# Crystals of space group P-3m1: elastic constant C12 and longitudinal speed of sound

Calculations with PBEsol in Quantum ESPRESSO 7.5 supply the elastic constant C12 and longitudinal speed of sound of 18 crystals of space group P-3m1, which the following table sets side by side.

| crystal | C12 (GPa) | longitudinal speed of sound (km/s) |
|---|---|---|
| Zr2HfCN2 | 134 | 7.29 |
| Sc2Al3InN6 | 129 | 9.14 |
| Zr2SN2 | 147 | 7.07 |
| Ba3SeS2 | 25 | 4.08 |
| AlIn2As3 | 55 | 4.16 |
| SrIn2H2 | 37 | 3.73 |
| CuAgSn2 | 74 | 3.84 |
| KTlCl2 | 17 | 2.74 |
| Sr2CaTe3 | 19 | 3.75 |
| HfTi2N3 | 142 | 7.82 |
| Sn3Te2S | 27 | 3.82 |
| SrZn2N2 | 58 | 6.15 |
| NaLi2LaSb2 | 18 | 4.19 |
| RhRu | 195 | 6.45 |
| AlIn2N3 | 136 | 6.93 |
| Ca2MgO3 | 79 | 8.19 |
| SrMg2N2 | 53 | 7.19 |
| Hf2TiN3 | 147 | 6.73 |

Where the elastic constant C12 is higher, the longitudinal speed of sound tends to be higher too. Compare RhRu with Ca2MgO3. The elastic constant C12 is higher for RhRu, 195 GPa against 79 GPa, and still the longitudinal speed of sound of RhRu is lower: 6.45 km/s against 8.19 km/s. Among the crystals, 8 contain nitrogen. Their mean longitudinal speed of sound is 7.29 km/s, against 4.50 km/s for all the others.